Here are calculated values for 15 crystals that contain nitrogen, covering volume per atom and density, obtained with TPSS using VASP 6.6.1. The mean atomic mass given in the table is derived from the formula alone.

| crystal | volume per atom (Å³) | mean atomic mass (u) | density (g/cm³) |
|---|---|---|---|
| TaN (P-62m) | 11.499 | 97.5 | 14.1 |
| NbWCN (Pmma) | 10.643 | 75.7 | 11.8 |
| Hf2GeN4 (P-3m1) | 13.765 | 69.4 | 8.4 |
| InN (NiAs type) | 13.235 | 64.4 | 8.1 |
| YInN2 (R-3m) | 13.725 | 57.9 | 7.0 |
| Nb2SiN (P4/mmm) | 14.043 | 57.0 | 6.7 |
| MoN (P6_3mc) | 10.123 | 55.0 | 9.0 |
| ZrMoN2 (P312) | 11.152 | 53.8 | 8.0 |
| GaInN2 (P-4m2) | 13.662 | 53.1 | 6.5 |
| Y2ScInN4 (Pmmm) | 13.539 | 49.2 | 6.0 |
| LiRuN (P6_3mc) | 12.696 | 40.7 | 5.3 |
| Sc5InN6 (P-6m2) | 13.807 | 35.3 | 4.2 |
| YSc6N7 (C2/m) | 11.946 | 32.6 | 4.5 |
| ZnSiN2 (P3m1) | 10.616 | 30.4 | 4.8 |
| AlPN2 (R3m) | 10.458 | 21.5 | 3.4 |

Looking at the density, the extremes are TaN at 14.1 g/cm³ and AlPN2 at 3.4 g/cm³. On the whole, a higher density goes along with a higher mean atomic mass in this set. This does not hold for MoN and InN: the density of MoN is higher (9.0 g/cm³ compared with 8.1 g/cm³), but its mean atomic mass is lower, 55.0 u against 64.4 u. The reason InN ends up less dense than MoN despite its heavier atoms is that each atom occupies more space, 13.235 Å³ compared with 10.123 Å³. Density is the mean atomic mass over the volume per atom, so the extra volume outweighs the extra mass. The mean density is 4.9 g/cm³ over the 3 crystals that contain scandium and 7.8 g/cm³ over the others.